# Electron affinity, surface energy and ionisation energy of films with (010) faces that contain oxygen

This table presents the electron affinity, surface energy and ionisation energy of 11 films with (010) faces that contain oxygen. The values were computed with r2SCAN using VASP.

| crystal | crystal structure | film | electron affinity (eV) | surface energy (J/m²) | ionisation energy (eV) |
|---|---|---|---|---|---|
| CsO(010) | Immm | 6.4 Å | 0.744 | 0.20 | 2.4 |
| NaHO(010) | P2_1/m | 10.1 Å | 1.122 | 0.51 | 4.4 |
| ZrTiO4(010) | P2_1/m | 3.8 Å | 3.381 | 0.51 | 7.9 |
| SrSO3(010) | P2_1/m | 5.3 Å | 1.273 | 0.62 | 6.1 |
| V2O5(010) | Pmmn | 11.6 Å | 5.468 | 0.77 | 6.9 |
| Mg2ZnHgO4(010) | Amm2 | 15.9 Å | 5.045 | 0.78 | 5.8 |
| PbO2(010) | Pbcn | 8.9 Å | 7.045 | 1.05 | 7.6 |
| ThTi2O6(010) | C2/m | 5.7 Å | 2.912 | 1.14 | 6.3 |
| NbAlO4(010) | Pbcn | 16.9 Å | 3.986 | 1.27 | 7.1 |
| MgSc2GeO6(010) | P2_1/c | 10.6 Å | 3.065 | 1.62 | 6.7 |
| ScTaO4(010) | P-1 | 15.3 Å | 0.838 | 2.09 | 3.8 |

As a rule, those crystals whose ionisation energy is higher also have an electron affinity that is larger. Not every crystal fits. ZrTiO4(010) has a higher ionisation energy than V2O5(010) (7.9 eV against 6.9 eV), but a smaller electron affinity (3.381 eV against 5.468 eV). MgSc2GeO6(010) and Mg2ZnHgO4(010) also run against the tendency: the ionisation energy is higher for MgSc2GeO6(010), at 6.7 eV compared with 5.8 eV, while the electron affinity of MgSc2GeO6(010), 3.065 eV, is smaller than that of Mg2ZnHgO4(010), 5.045 eV. Among the crystals in the table, ZrTiO4(010) has the highest ionisation energy, at 7.9 eV, while CsO(010) has the lowest, at 2.4 eV.